Crystals of space group I-42d that contain tellurium, lattice parameter c and minimum optical phonon frequency

Below are the lattice parameter c and minimum optical phonon frequency of 7 crystals of space group I-42d that contain tellurium. All values were calculated with LDA, using SIESTA.

| crystal | c (Å) | min. optical phonon at Γ (cm⁻¹) |
|---|---|---|
| GaAuTe2 | 12.192 | 14.05 |
| AlAuTe2 | 12.170 | 15.52 |
| AgInTe2 | 12.666 | 26.66 |
| GaAgTe2 | 12.063 | 32.08 |
| NaAlTe2 | 9.895 | 33.17 |
| TlCuTe2 | 12.543 | 34.42 |
| InCuTe2 | 12.370 | 46.56 |

Between the lattice parameter c and the minimum optical phonon frequency there is no clear relation in this data. In the table, AgInTe2 has the largest lattice parameter c, at 12.666 Å, and NaAlTe2 has the smallest lattice parameter c, at 9.895 Å.